Here we look at 16 crystals that contain selenium. Their density of states near the Fermi level and formation energy were calculated with PBEsol, using GPAW 26.7.0, and are given in the table. The mean atomic mass in the table is not a calculated result, since it follows directly from the formula.

```
crystal       structure  DOS within 0.2 eV of the Fermi level (states/eV per atom)  mean atomic mass (u)  formation energy (eV/atom)
TaSbSe5            I4mm                                                        0.4                  99.7                      0.0966
PtSe        zinc blende                                                        0.9                 137.0                      0.0809
Sb2TeSe            R-3m                                                        0.5                 112.5                     -0.0391
FeHSe2             Pnnm                                                        0.4                  53.7                     -0.1842
NiCuSe2S2          P2/m                                                        0.5                  57.4                     -0.2172
CrHSe2             Cmcm                                                        0.1                  52.7                     -0.2627
Ni2SeO             R-3m                                                        0.8                  53.1                     -0.2637
ZrTeSe5            Amm2                                                        0.5                  87.7                     -0.2725
Zn4Te2SeS          C2/m                                                        0.3                  78.5                     -0.2915
TaSbSe4            Cmmm                                                        0.3                 103.1                     -0.2950
ZnCu2PbSe4        I-42m                                                        0.3                  89.4                     -0.2956
ZnPb2TeSe2        P-3m1                                                        0.0                 127.6                     -0.3667
NbWSe4             Cmmm                                                        0.7                  98.8                     -0.3893
InSe          rock salt                                                        0.5                  96.9                     -0.4355
Ba2CeMoSe6       P4/mmm                                                        0.5                  98.5                     -1.1991
V2SeO2           I4/mmm                                                        0.5                  42.6                     -1.5195
```

Comparing the mean atomic mass with the formation energy does not show a clear pattern for these crystals. TaSbSe5 comes out with the highest formation energy in the table, 0.0966 eV/atom, while V2SeO2 has the lowest, -1.5195 eV/atom. The mean atomic mass is almost the same for TaSbSe5 (99.7 u) and Ba2CeMoSe6 (98.5 u), while the formation energy differs clearly: 0.0966 eV/atom against -1.1991 eV/atom.